### Table of band gaps for crystals that contain oxygen

Listed are 16 crystals that contain oxygen with their band gaps, as calculated by SCAN in VASP. Relaxation of the structures had been carried out beforehand with r2SCAN. Unlike the other values, the mean atomic mass was not calculated but taken from the formula.

```
crystal,band gap (eV),mean atomic mass (u)
Ca2TiVO6 (P4/mmm),0.000,27.5
NbFePb2O6 (P4/mmm),0.000,65.9
TiTaNb2O8 (Pm),0.000,45.2
IrRuO4 (P2_1/c),0.000,59.5
Pb2As2O7 (Fd-3m),0.000,61.5
Sc2CdSnO6 (P-6m2),0.000,41.7
HfWO4 (Pmmm),0.000,71.1
LaTaPb2O6 (P4/mmm),0.175,83.0
Sc4S3O3 (P2/m),0.436,32.4
MgCdPb2O4 (P4mm),1.275,76.9
SiCO4 (P-3m1),2.411,17.3
ScTaPb2O6 (P4/mmm),2.464,73.6
Hf3SnO8 (P-4m2),3.238,65.2
ZrSnPb2O6 (R3m),3.348,72.0
ZrHfTi2O8 (P422),3.388,41.1
Na3LiNb4O12 (C2),4.130,32.0
```

A similar band gap does not imply a similar mean atomic mass: ZrSnPb2O6 and ZrHfTi2O8, with 3.348 eV and 3.388 eV, have a mean atomic mass of 72.0 u and 41.1 u, respectively. The band gap and the mean atomic mass do not appear to be related in any clear way here.